The table below lists 7 antimony vacancies together with their outward shift of the neighbours and maximum shift of a host atom, all of which were calculated with PET-OMat-S in UPET 0.3.1.

```
crystal   crystal structure                                                                   defect  mean outward shift of neighbours (Å)  max. shift of a host atom (Å)
SbTeCl                    –                                      Sb vacancy, sheet, cell of 35 atoms                                -0.044                            0.7
BiSbTe3                   –                                      Sb vacancy, sheet, cell of 19 atoms                                 0.217                            0.9
Al3SbP2                  Cc                                             Sb vacancy, cell of 35 atoms                                -0.099                            0.7
GeSb2Te4               R-3m                                             Sb vacancy, cell of 27 atoms                                -0.103                            0.2
Al2GaSb3                 Cm                               Sb vacancy (site 1 of 4), cell of 35 atoms                                -0.240                            0.7
NiSbO3                   R3                               Sb vacancy (site 1 of 2), cell of 39 atoms                                 0.257                            0.4
Na3Sb                  Cmcm  Sb vacancy, −1.2% biaxial strain in the (11-20) plane, cell of 31 atoms                                 0.022                            0.2
```

For this set of crystals, the outward shift of the neighbours and the maximum shift of a host atom vary largely independently of one another. The Sb vacancy in NiSbO3 stands out with an outward shift of the neighbours of 0.257 Å, the largest in the table, while the outward shift of the neighbours of the Sb vacancy in Al2GaSb3, at -0.240 Å, is the smallest.